The table below lists the density, formation energy and volume per atom of 14 crystals that contain phosphorus, calculated with PBEsol in SIESTA 5.4.2. The column with the mean atomic mass was not calculated in the simulations but taken from the formula of each crystal.

| crystal | structure | density (g/cm³) | mean atomic mass (u) | formation energy (eV/atom) | volume per atom (Å³) |
|---|---|---|---|---|---|
| ZrPtP2 | P4/nmm | 9.140 | 87 | -0.8717 | 15.82 |
| AlGa5PN5 | Cm | 5.205 | 40 | -0.6732 | 12.67 |
| TaNb2P3 | Cmmm | 7.967 | 77 | -0.6631 | 15.97 |
| K4HgP2 | R-3m | 2.899 | 60 | -0.4436 | 34.28 |
| Al5As3P2 | R3m | 3.162 | 42 | -0.4999 | 22.14 |
| SnAsPS6 | R3 | 3.886 | 46 | -0.2628 | 19.80 |
| In5BSbAs4P | Pm | 5.443 | 86 | 0.0151 | 26.37 |
| Ga5InAs5P | P1 | 5.103 | 72 | -0.3030 | 23.57 |
| Fe2PSe5 | I4_1/amd | 4.815 | 67 | 0.1660 | 23.17 |
| MgGeAsP | I2_12_12_1 | 3.546 | 51 | -0.2434 | 23.75 |
| GaAlP2 | Cm | 3.204 | 40 | -0.4817 | 20.56 |
| MoP | WC type | 7.413 | 63 | -0.7498 | 14.22 |
| Zn4PTe2Br | Pmm2 | 4.971 | 78 | -0.3000 | 26.21 |
| In3AsP2 | Pmm2 | 4.971 | 80 | -0.2004 | 26.79 |

The formation energy ranges from -0.8717 eV/atom for ZrPtP2 to 0.1660 eV/atom for Fe2PSe5. The formation energy and the volume per atom tend to move together in this table, although not every pair of crystals follows the pattern. Fe2PSe5 and K4HgP2 go against this tendency. The formation energy is 0.1660 eV/atom for Fe2PSe5 and -0.4436 eV/atom for K4HgP2, so it is higher for Fe2PSe5, but the volume per atom of Fe2PSe5 is smaller: 23.17 Å³ compared with 34.28 Å³. On average, the formation energy is -0.1628 eV/atom for the 3 crystals that contain indium. For the remaining crystals it is -0.4567 eV/atom.